### Birefringence, static permittivity and electronic permittivity of crystals that contain nitrogen

The table lists 10 crystals that contain nitrogen with their birefringence, static permittivity and electronic permittivity. All values come from PBE calculations run in VASP.

\begin{tabular}{lrrrr}
\hline
crystal & structure & birefringence, extraordinary less ordinary index & static relative permittivity & electronic relative permittivity \\
\hline
Ge3N4 & I-43d & 0.000 & 12 & 5.88 \\
MgCN2 & R-3m & 0.544 & 9 & 3.32 \\
Al2GaB2N5 & R3m & -0.029 & 11 & 5.05 \\
Al5InN6 & R3 & 0.048 & 9 & 5.00 \\
GaAlN2 & R3m & -0.002 & 10 & 5.22 \\
AlN & wurtzite & 0.051 & 9 & 4.54 \\
YAl2GaN4 & P3m1 & -0.113 & 11 & 5.95 \\
Al5GaN6 & R3 & 0.047 & 9 & 4.74 \\
GaN & zinc blende & 0.000 & 11 & 6.13 \\
BaNa2MgPNO8 & P3 & -0.012 & 12 & 2.86 \\
\hline
\end{tabular}

MgCN2 has the highest birefringence here, 0.544. YAl2GaN4 has the lowest, -0.113. Now compare the static permittivity with the birefringence. Crystals whose static permittivity is higher mostly have a lower birefringence. This is a tendency, not a strict rule. Ge3N4 and Al2GaB2N5 break the pattern. The static permittivity of Ge3N4 is higher: 12 against 11. But its birefringence is higher: 0.000 against -0.029.